Here we look at 10 crystals of two elements. Their bulk modulus and minimum direct gap were calculated with revPBE+D3(BJ) in CP2K 2026.2 and are given in the table.

<table>
<tr><th>crystal</th><th>structure</th><th>bulk modulus (GPa)</th><th>minimum direct gap (eV)</th></tr>
<tr><td>InTe</td><td>P6_3/mmc</td><td>26.9</td><td>0.4</td></tr>
<tr><td>InSe</td><td>P6_3/mmc</td><td>30.5</td><td>0.4</td></tr>
<tr><td>CdTe</td><td>zinc blende</td><td>43.5</td><td>0.8</td></tr>
<tr><td>CdSe</td><td>zinc blende</td><td>52.2</td><td>0.7</td></tr>
<tr><td>CdS</td><td>zinc blende</td><td>59.8</td><td>1.2</td></tr>
<tr><td>GaN</td><td>wurtzite</td><td>181.3</td><td>1.9</td></tr>
<tr><td>SiO2</td><td>I4_1/amd</td><td>229.2</td><td>6.9</td></tr>
<tr><td>AlN</td><td>rock salt</td><td>270.1</td><td>6.2</td></tr>
<tr><td>SiO2</td><td>rutile</td><td>290.4</td><td>5.4</td></tr>
<tr><td>BN</td><td>wurtzite</td><td>385.4</td><td>8.4</td></tr>
</table>

On the whole, the minimum direct gap goes up with the bulk modulus: where the bulk modulus is higher, the minimum direct gap tends to be larger too. The tendency does not hold everywhere. Compare SiO2 (rutile) and SiO2 (I4_1/amd): the bulk modulus is 290.4 GPa for SiO2 (rutile) and 229.2 GPa for SiO2 (I4_1/amd), while the minimum direct gap is 5.4 eV for SiO2 (rutile) and 6.9 eV for SiO2 (I4_1/amd), so the minimum direct gap of SiO2 (rutile) is smaller. The bulk modulus spans from 26.9 GPa for InTe to 385.4 GPa for BN. The series CdS 59.8 GPa, CdSe 52.2 GPa, CdTe 43.5 GPa swaps one element for the next one down its group, and each step lowers the bulk modulus. Averaged over the 3 crystals that contain nitrogen, the bulk modulus is 278.9 GPa. For the rest it is 104.6 GPa.